# Density of states near the Fermi level and maximum atomic spin moment of lead-doped crystals

For each of 13 lead-doped crystals, the table shows the density of states near the Fermi level and maximum atomic spin moment. These are calculated values (PBEsol, VASP).

\begin{tabular}{lrrrr}
\hline
crystal & crystal structure & defect & DOS within 0.4 eV of the Fermi level (states/eV per atom) & max. spin moment of an atom (μB) \\
\hline
Fe3Sn & Fm-3m & Pb-doped, cell of 32 atoms & 0.89 & 2.57 \\
FeCo & CsCl type & Pb-doped, cell of 32 atoms & 0.90 & 2.72 \\
BaRuO3 & cubic perovskite & Pb-doped, cell of 35 atoms & 0.65 & 1.02 \\
Al3Fe5 & Im-3m & Pb-doped, cell of 32 atoms & 1.05 & 2.24 \\
AlCoAg & P3m1 & Pb-doped, cell of 27 atoms & 0.78 & 1.10 \\
Fe2O3 & R-3c & Pb-doped, cell of 40 atoms & 0.77 & 3.57 \\
Co & fcc & Pb-doped, cell of 27 atoms & 1.10 & 1.66 \\
GaCo & CsCl type & Pb-doped, cell of 32 atoms & 0.62 & 0.23 \\
MnGaCo2 & Heusler & Pb-doped, cell of 32 atoms & 0.69 & 2.79 \\
Ba2NbFeO6 & P4/mmm & Pb-doped, cell of 30 atoms & 0.24 & 3.34 \\
MnCuSb & I-4m2 & Pb-doped, cell of 24 atoms & 0.41 & 3.83 \\
Mn3Sn & P6\_3/mmc & Pb-doped, cell of 24 atoms & 1.10 & 1.69 \\
FeNi3 & Cu3Au type & Pb-doped, cell of 32 atoms & 0.97 & 2.86 \\
\hline
\end{tabular}

Averaged over the 3 crystals that contain oxygen, the density of states near the Fermi level is 0.55 states/eV per atom. For the others it is 0.85 states/eV per atom. The density of states near the Fermi level does not follow the maximum atomic spin moment in any clear way.